I ran r2SCAN calculations in VASP on 17 films with (110) faces that contain cobalt, and the table below collects their maximum atomic spin moment and work function. The geometries come from an earlier relaxation with PBEsol.

```
crystal          crystal structure                     film  max. spin moment of an atom (μB)  work function (eV)
CoNiPt(110)                   I4mm                    5.6 Å                               2.2               5.088
Fe5Co3Ru2(110)                   –  10 Å, Ru at the surface                               3.1               5.063
Fe2CoNi(110)                  Pmmm                    6.1 Å                               3.0               4.978
FeCo(110)                CsCl type                   11.9 Å                               3.0               4.937
Co2NiPd(110)                  Pmmm                    8.3 Å                               2.0               4.906
CoNiCu2(110)                  Pmmm                    8.1 Å                               2.0               4.902
Co3IrRu(110)                  I4mm                    3.7 Å                               2.0               4.863
Al2CoRu(110)                P4/mmm                    6.2 Å                               1.1               4.830
Al4CoPtRu2(110)             P4/mmm                    4.2 Å                               1.5               4.795
AlCo2Cu2(110)                 Imm2                    6.2 Å                               1.9               4.746
MnGaCo2(110)               Heusler                    6.0 Å                               3.6               4.723
CdCoIrSi(110)                 P4mm                    4.0 Å                               1.6               4.633
CoNi(110)                   P4/mmm                    5.1 Å                               2.1               4.625
FeCo2Si(110)               Heusler                    3.9 Å                               3.1               4.621
MnCo(110)                CsCl type                    9.9 Å                               3.7               4.511
AlCoCu(110)           half-Heusler                    7.7 Å                               2.0               4.255
Co4Rh(110)                    I4/m                    4.0 Å                               2.1               4.214
```

Of all entries, MnCo(110) shows the largest maximum atomic spin moment, 3.7 μB. At the other end is Al2CoRu(110), with 1.1 μB. There is no evident trend connecting the work function with the maximum atomic spin moment in these data. CdCoIrSi(110) and FeCo2Si(110) share almost the same work function, at 4.633 eV and 4.621 eV, but their maximum atomic spin moment differs, 1.6 μB for CdCoIrSi(110) and 3.1 μB for FeCo2Si(110).